**Calculated values for crystals of three elements: mean nearest-neighbour distance, effective hole mass, effective electron mass and minimum direct gap**

For 10 crystals of three elements, the mean nearest-neighbour distance, effective hole mass, effective electron mass and minimum direct gap were computed with Quantum ESPRESSO 7.5 using rVV10. The values are collected in the table below.

| crystal | structure | mean nearest-neighbour distance (Å) | hole mass (mₑ) | electron mass (mₑ) | minimum direct gap (eV) |
|---|---|---|---|---|---|
| ZrIN | Pmmn | 2.44 | 0.38 | 0.442 | 1.3 |
| In2ICl | Amm2 | 3.05 | 0.34 | 0.256 | 1.3 |
| Mo2Se3S | P-3m1 | 2.53 | 0.99 | 0.680 | 1.3 |
| CdCO3 | R-3c | 1.51 | 1.70 | 0.542 | 3.4 |
| Rb2CaH4 | I4/mmm | 2.42 | 1.41 | 0.754 | 3.2 |
| HfPtSi | half-Heusler | 2.66 | 0.39 | 1.054 | 2.0 |
| SiGeP2 | P3m1 | 2.33 | 0.44 | 0.359 | 1.2 |
| PbBi2Te4 | R-3m | 3.19 | 0.11 | 0.104 | 0.4 |
| ZnPb2F6 | I4/mmm | 2.24 | 1.19 | 0.831 | 4.1 |
| MgHfAs2 | I-42d | 2.63 | 1.32 | 0.863 | 1.6 |

Within this set, HfPtSi shows the largest effective electron mass and PbBi2Te4 the smallest. Crystals with a larger effective electron mass tend to have a larger minimum direct gap as well. Counter to this trend, the effective electron mass of MgHfAs2 (0.863 mₑ) is larger than that of CdCO3 (0.542 mₑ), and yet the minimum direct gap of MgHfAs2 (1.6 eV) is smaller than that of CdCO3 (3.4 eV). In the case of HfPtSi and ZnPb2F6, the trend fails as well. With 1.054 mₑ, the effective electron mass of HfPtSi is larger than that of ZnPb2F6 (0.831 mₑ), whereas the minimum direct gap of HfPtSi, at 2.0 eV, is smaller than the 4.1 eV of ZnPb2F6.